## Table of mean nearest-neighbour distance and formation energy for crystals that contain boron

These are calculated values, not measured ones: mean nearest-neighbour distance and formation energy for 14 crystals that contain boron, computed with rVV10 using the unnamed plane-wave code.

```
crystal           mean nearest-neighbour distance (Å)  formation energy (eV/atom)
YAl2B3N6 (P-6m2)                               1.7783                       0.266
AlB5As2N4 (P3m1)                               1.7770                       0.104
BN (rock salt)                                 1.7641                       0.623
Al3BN4 (P-6m2)                                 1.7461                      -0.716
B6P5N (P-62m)                                  1.7280                      -0.117
Al3B5P2N6 (P3m1)                               1.7186                      -0.276
GaB3As2N2 (Pmm2)                               1.6444                       0.144
BSbN2 (C2/m)                                   1.6259                       0.002
Al2B4SbN5 (Cm)                                 1.5909                      -0.701
BN (zinc blende)                               1.5755                      -1.230
ScB2N3 (C2/m)                                  1.5731                      -1.022
AlBN2 (Amm2)                                   1.5642                      -0.884
AlB2N3 (R32)                                   1.5361                      -0.865
B4PN3 (C2/m)                                   1.5070                      -0.648
```

There is a tendency for the mean nearest-neighbour distance to be larger where the formation energy is higher. An exception to this is BSbN2 compared with Al3BN4. Its formation energy is higher (0.002 eV/atom against -0.716 eV/atom), and still its mean nearest-neighbour distance (1.6259 Å) is smaller than that of Al3BN4 (1.7461 Å).

A further exception is B4PN3 compared with BN (zinc blende). Its formation energy is higher (-0.648 eV/atom vs. -1.230 eV/atom), while its mean nearest-neighbour distance is smaller (1.5070 Å vs. 1.5755 Å). BN (rock salt) has the highest formation energy in the table at 0.623 eV/atom, and BN (zinc blende) the lowest formation energy at -1.230 eV/atom.